The table below lists substitution energy and gap between filled and empty levels for 13 cobalt-doped crystals, all calculated with r2SCAN in the unnamed code.

| crystal | crystal structure | defect | substitution energy (eV) | gap between filled and empty levels (eV) |
|---|---|---|---|---|
| YCuO2 | R-3m | Co-doped, cell of 28 atoms | 0.3 | 2.290 |
| ZnS | P6_3mc | Co-doped, cell of 32 atoms | 1.1 | 1.698 |
| AlCuO2 | P6_3/mmc | Co-doped, cell of 32 atoms | 4.6 | 1.316 |
| LiAlO2 | P4_12_12 | Co-doped, cell of 32 atoms | 5.9 | 0.903 |
| Cs4AgAu3O4 | Fmm2 | Co-doped, cell of 36 atoms | -0.1 | 0.543 |
| InCuO2 | R-3m | Co-doped, cell of 28 atoms | 1.9 | 0.226 |
| ZnO | wurtzite | Co-doped, cell of 48 atoms | 1.1 | 0.089 |
| SiC | P3m1 | Co-doped, cell of 40 atoms | 3.9 | 0.000 |
| InCuSe2 | I-42d | Co-doped, cell of 40 atoms | 1.1 | 0.000 |
| MgGeAs2 | I-42d | Co-doped, cell of 40 atoms | 1.7 | 0.000 |
| Si3Ge | P-4m2 | Co-doped, cell of 32 atoms | 1.9 | 0.000 |
| Zr2InPd2Sb | I-42d | Co-doped, cell of 24 atoms | 1.2 | 0.000 |
| Ge | P4_32_12 | Co-doped, cell of 48 atoms | 2.2 | 0.000 |

The highest substitution energy in the table belongs to Co-doped LiAlO2, at 5.9 eV, and the lowest to Co-doped Cs4AgAu3O4, at -0.1 eV. We could not find any clear link between gap between filled and empty levels and substitution energy in these results.

The defects are neutral, and their energies are for atoms exchanged with the pure elements.